# Bulk modulus, Poisson's ratio and density of states near the Fermi level of crystals that contain lithium

The bulk modulus, Poisson's ratio and density of states near the Fermi level given here for 9 crystals that contain lithium were obtained by calculation, using AM05 as implemented in SIESTA.

\begin{tabular}{lrrr}
\hline
crystal & bulk modulus (GPa) & Poisson's ratio & DOS within 0.2 eV of the Fermi level (states/eV per atom) \\
\hline
LiCd (Fd-3m) & 40.7 & 0.3056 & 0.33 \\
LiGa (Fd-3m) & 49.3 & 0.2225 & 0.18 \\
LiLaCdSb2 (Pmmm) & 52.9 & 0.2804 & 0.37 \\
LiAg (CsCl type) & 53.5 & 0.3324 & 0.29 \\
LiAl (Fd-3m) & 54.1 & 0.2095 & 0.20 \\
LiAu (CsCl type) & 72.6 & 0.3642 & 0.25 \\
LiGa2Pd (Heusler) & 90.9 & 0.3438 & 0.23 \\
LiAg7 (Fm-3m) & 99.2 & 0.3325 & 0.29 \\
LiGa2Pt (Heusler) & 110.5 & 0.3535 & 0.22 \\
\hline
\end{tabular}

- Looking at the bulk modulus and the Poisson's ratio side by side, the two tend to rise together.
- Not every pair follows the trend. LiAl, whose bulk modulus is higher than that of LiCd (54.1 GPa versus 40.7 GPa), has a Poisson's ratio of 0.2095, which is lower than the 0.3056 found for LiCd.
- Likewise, LiAg7 has a higher bulk modulus than LiAu (99.2 GPa and 72.6 GPa), yet the Poisson's ratio of LiAg7 (0.3325) is lower than the Poisson's ratio of LiAu (0.3642).
- LiAg and LiAl have nearly the same bulk modulus (53.5 GPa and 54.1 GPa), but clearly different values of the Poisson's ratio: 0.3324 and 0.2095.
- The highest Poisson's ratio in the table belongs to LiAu, at 0.3642. The lowest belongs to LiAl, at 0.2095.